# Calculated Debye temperature and shear modulus of crystals that contain iron

The table below gives calculated values of the Debye temperature and shear modulus for 8 crystals that contain iron. All calculations used PBE as implemented in the unnamed plane-wave code.

```
crystal          structure  elastic Debye temperature (K)  shear modulus (GPa)
FeS2                  Pa-3                            721                  137
Al2FeCo            Heusler                            648                  119
YFeO3     cubic perovskite                            521                   71
FeAs2                 Pnnm                            515                  113
MnFe6Co             P4/mmm                            503                   95
TaFeSb        half-Heusler                            358                   89
Mn7FeNi8              Fmmm                            356                   46
Fe3Co2Ni             P-3m1                            321                   38
```

There is a clear tendency for the Debye temperature to be higher in crystals whose shear modulus is higher. One departure from this trend involves MnFe6Co and YFeO3: although the shear modulus of MnFe6Co is higher (95 GPa versus 71 GPa), its Debye temperature, 503 K, is lower than that of YFeO3, 521 K. The Debye temperature ranges from 321 K for Fe3Co2Ni to 721 K for FeS2.